**Films that contain fluorine and their calculated minimum direct gap and mean nearest-neighbour distance**

The table below gives minimum direct gap and mean nearest-neighbour distance for 10 films that contain fluorine. All values were obtained from PBE calculations carried out in the unnamed plane-wave code.

| crystal | crystal structure | film | minimum direct gap (eV) | mean nearest-neighbour distance (Å) |
|---|---|---|---|---|
| KCaCO3F(11-20) | P-6m2 | 7.7 Å | 3.80 | 1.78 |
| SnF2(001) | P4_12_12 | 19.3 Å | 3.74 | 2.11 |
| CdF2(111) | fluorite | 15.8 Å | 3.34 | 2.37 |
| Cs2YAgF6(110) | Fm-3m | 13.3 Å | 2.80 | 2.39 |
| SrF2(311) | fluorite | 10.6 Å | 5.39 | 2.39 |
| LuYSe2F2(11-20) | R-3m | 4.0 Å | 2.81 | 2.43 |
| CaIF(11-20) | P6_3/mmc | 11.0 Å | 3.70 | 2.47 |
| SrClF(100) | P4/nmm | 4.2 Å | 5.68 | 2.58 |
| RbF(001) | rock salt | 14.4 Å | 4.88 | 2.83 |
| Cs5Cl3F2(110) | – | 14 Å, F at the surface | 3.53 | 3.31 |

The largest minimum direct gap in the table belongs to SrClF(100) (5.68 eV), and the smallest to Cs2YAgF6(110) (2.80 eV). Sorting the crystals by mean nearest-neighbour distance does not bring any clear order into their minimum direct gaps. A similar mean nearest-neighbour distance does not imply a similar minimum direct gap, as CdF2(111) and SrF2(311) show: 2.37 Å and 2.39 Å in mean nearest-neighbour distance, but 3.34 eV and 5.39 eV in minimum direct gap.